### Point defects in crystals that contain gallium, with computed defect formation energy, maximum shift of a host atom and outward shift of the neighbours

For 15 point defects in crystals that contain gallium, the defect formation energy, maximum shift of a host atom and outward shift of the neighbours were calculated with PET-MAD-S 1.6, using UPET, and the results are collected in the following table.

| crystal | crystal structure | defect | defect formation energy (eV) | max. shift of a host atom (Å) | mean outward shift of neighbours (Å) |
|---|---|---|---|---|---|
| Ga2SbAs | P-4m2 | Ga vacancy, cell of 31 atoms | 2.45 | 0.43 | -0.3 |
| AlGa2Sb3 | Pm | Al vacancy (site 2 of 2), cell of 23 atoms | 2.54 | 0.29 | -0.2 |
| GaSb | zinc blende | Ga-on-Sb antisite, cell of 32 atoms | 1.59 | 0.21 | -0.2 |
| Ga2In4Se5S | – | Ga-on-In antisite (site 2 of 4), sheet, cell of 36 atoms | -0.04 | 0.18 | -0.2 |
| AlGa2P3 | P3m1 | P-on-Al antisite, cell of 54 atoms | 2.76 | 0.10 | -0.1 |
| Ga3Sb2As | P3m1 | Ga-on-As antisite, cell of 24 atoms | 1.43 | 0.10 | -0.1 |
| GaInAu | half-Heusler | In vacancy, cell of 23 atoms | 1.06 | 0.13 | -0.1 |
| Ga2InP3 | P6_3mc | Ga vacancy (site 1 of 2), cell of 35 atoms | 4.65 | 0.33 | -0.1 |
| AlGaAsN | P3m1 | Al-on-Ga antisite (4-fold site), cell of 32 atoms | -1.54 | 0.06 | -0.1 |
| GaRu3 | P6_3/mmc | Ru-on-Ga antisite, cell of 24 atoms | -0.73 | 0.04 | 0.0 |
| AlGa2InSb4 | Cm | Al-on-Ga antisite (site 1 of 2), cell of 32 atoms | -0.06 | 0.01 | 0.0 |
| Nb6AlGa | Pm-3 | Nb vacancy, cell of 31 atoms | 2.34 | 0.18 | 0.0 |
| AlGaCu | half-Heusler | Cu-on-Ga antisite, cell of 24 atoms | 0.78 | 0.09 | 0.0 |
| GaInAsN | P3m1 | In-on-Ga antisite (next to 1 N), cell of 32 atoms | 1.08 | 0.17 | 0.2 |
| GaIn3SbP3 | R3m | Sb-on-Ga antisite, cell of 32 atoms | 2.12 | 0.27 | 0.2 |

Of the crystals listed, the Ga vacancy in Ga2SbAs has the largest maximum shift of a host atom (0.43 Å), while the Al-on-Ga antisite in AlGa2InSb4 has the smallest maximum shift of a host atom (0.01 Å). Crystals with a larger maximum shift of a host atom are generally found to have a higher defect formation energy as well, although the trend is not followed in every case. An exception to this is found in the Ga-on-Sb antisite in GaSb and the P-on-Al antisite in AlGa2P3. The maximum shift of a host atom of the Ga-on-Sb antisite in GaSb is larger (0.21 Å against 0.10 Å), yet its defect formation energy is lower, at 1.59 eV compared with 2.76 eV.